The table lists band gap and mean nearest-neighbour distance for 8 films that contain fluorine, all calculated with PBEsol in GPAW.

| crystal | crystal structure | film | band gap (eV) | mean nearest-neighbour distance (Å) |
|---|---|---|---|---|
| CaF2(111) | fluorite | 9.4 Å | 6.8 | 2.344 |
| Ge2Sn2F(0001) | – | 14 Å, H-capped, F at the surface | 0.0 | 2.285 |
| CaHgF4(010) | Cmmm | 11.1 Å | 2.0 | 2.223 |
| Cs2NaFeF6(110) | Fm-3m | 12.3 Å | 0.9 | 2.191 |
| MgF2(001) | rutile | 13.7 Å | 6.1 | 1.951 |
| KAsF6(11-20) | R-3 | 11.1 Å | 5.0 | 1.897 |
| NaAsClF5(001) | – | 8 Å, Cl at the surface | 3.7 | 1.887 |
| GaF3(10-10) | R-3c | 5.7 Å | 3.7 | 1.827 |

CaF2(111) has the largest band gap, at 6.8 eV. Ge2Sn2F(0001) has the smallest, at 0.0 eV. Between the mean nearest-neighbour distance and the band gap there is no clear connection in this set.